**Band gap, volume per atom, formation energy and density of crystals of space group P1**

In this experiment 15 crystals of space group P1 were calculated with PBE in the unnamed code, and their band gap, volume per atom, formation energy and density are set out below.

| crystal | band gap (eV) | volume per atom (Å³) | formation energy (eV/atom) | density (g/cm³) |
|---|---|---|---|---|
| Hf3WO8 | 0.00 | 11.5 | -2.917 | 10.18 |
| Zr3WO8 | 0.00 | 11.6 | -2.899 | 6.96 |
| Ti3WO8 | 0.00 | 10.1 | -2.658 | 6.24 |
| SiGe2Pb | 0.00 | 27.1 | 0.213 | 5.82 |
| ZnCd8Hg3Se10S2 | 0.19 | 28.8 | -0.526 | 5.82 |
| Ti2TaVO8 | 0.00 | 11.0 | -2.796 | 5.73 |
| Si2GeSn3C4 | 0.61 | 15.6 | 0.481 | 5.68 |
| MnZnO2 | 0.00 | 12.7 | -1.385 | 4.99 |
| AlInSiGeO7 | 2.80 | 11.5 | -2.202 | 4.65 |
| Sn4S7O | 0.00 | 21.7 | -0.320 | 4.57 |
| Mg2ZnCdTe4 | 1.34 | 33.6 | -0.659 | 4.55 |
| YAl6InO12 | 3.44 | 11.1 | -2.787 | 4.17 |
| Si3SnSe7S | 1.82 | 28.7 | -0.416 | 3.79 |
| Li4Ge2Se5S | 1.64 | 23.7 | -0.802 | 3.51 |
| SiO2 | 5.65 | 17.5 | -2.748 | 1.90 |

On the whole, the volume per atom is larger where the formation energy is higher. A departure from this is found for Si2GeSn3C4 and Mg2ZnCdTe4. Although the formation energy of Si2GeSn3C4 is higher (0.481 eV/atom versus -0.659 eV/atom), its volume per atom is smaller (15.6 Å³ versus 33.6 Å³). Each step down the group gives a lower value of formation energy: Ti3WO8 -2.658 eV/atom, Zr3WO8 -2.899 eV/atom, Hf3WO8 -2.917 eV/atom. Dividing the table by whether the crystals contain oxygen gives a mean formation energy of -2.301 eV/atom for the 9 that do and -0.285 eV/atom for those that do not.